**Calculated formation energies of crystals of space group F-43m**

The table lists the formation energies of 13 crystals of space group F-43m, calculated with RPA@r2SCAN in VASP. The calculations were performed on structures relaxed beforehand with r2SCAN. Of the quantities in the table, the mean atomic mass alone is fixed by the formula and is not a calculated result.

```
crystal,formation energy (eV/atom),mean atomic mass (u)
LiTiAlPd,-0.6046,47.05
TiAl2Ru,-0.5645,50.73
TiAlCuRh,-0.6168,60.33
LiScRhSb,-0.9069,69.14
LiCoIrSi,-0.4849,71.54
LiYRhSb,-0.8901,80.13
TiMnIrGe,-0.5781,91.91
TiVIrMo,-0.5481,96.74
ZrMnIrGe,-0.4382,102.75
TaNb5,0.1373,107.58
HfMnIrGe,-0.4727,124.57
HfAlIrRu,-0.9968,124.69
TiTaIrMo,-0.6102,129.25
```

Mean atomic mass and formation energy do not appear to be related in any clear way here. These calculations say nothing about whether all of the crystals can be made, and some exist only on paper.